The table lists the change in volume per atom and distance to the site's neighbours of 17 point defects in crystals that contain phosphorus, calculated with PBEsol in VASP.

```
crystal     crystal structure                                                               defect  change in volume (%)  mean distance to neighbours (Å)
In5As4P                   I-4                                                               25% Te                 8.161                           2.9112
Ga2InAs2P                P3m1                                                               25% Se                 2.169                           2.6790
TaNbAsP                  Imm2                                                               20% Sn                 2.068                           2.6995
PdP2                     Pa-3                                                             12.5% Ag                 1.868                           2.4668
Ga2InAsP2                Imm2                                           Sn-doped, cell of 30 atoms                 1.486                           2.6402
LaFe4P12                 Im-3                                                             12.5% Ru                 1.452                           2.3234
Fe3PO7                    R3m                                            F-doped, cell of 33 atoms                 1.225                           1.6340
AlGaIn2P4               P-4m2                                                             12.5% Sn                 0.652                           2.5684
W3Mo2P3C2                P3m1                                                             16.7% Ta                 0.617                           2.3625
Sn4As3P                 Pm-3m                                           Se-doped, cell of 32 atoms                 0.550                           2.8888
B7P2N5                    R3m                                                             3.57% Si                 0.535                           1.7776
GaP                     I-4m2  Sn-doped, +2.4% biaxial strain in the (001) plane, cell of 32 atoms                 0.503                           2.5277
Ti2P                    P-62m                                            S-doped, cell of 27 atoms                −0.367                           2.5835
Ga5Sb2AsP2                R3m                                                             6.67% Zn                −0.825                           2.5037
Ga3In3As5P               Pmm2                                           Si-doped, cell of 24 atoms                −1.516                           2.3750
BaPd2AsP                 P4mm                                                             16.7% Sr                −1.569                           3.4300
AlGaSbP                   R3m                                                               25% Ge                −3.636                           2.4408
```

The distance to the site's neighbours ranges from 1.6340 Å for F-doped Fe3PO7 to 3.4300 Å for BaPd2AsP with 16.7% Sr. No clear trend links distance to the site's neighbours and change in volume per atom across these crystals. PdP2 with 12.5% Ag (2.4668 Å) and AlGaSbP with 25% Ge (2.4408 Å) nearly match in distance to the site's neighbours. In change in volume per atom they differ clearly, 1.868 % against −3.636 %. Mean distance to the site's neighbours: 2.7659 Å for the 8 crystals that contain arsenic, 2.2983 Å for the rest.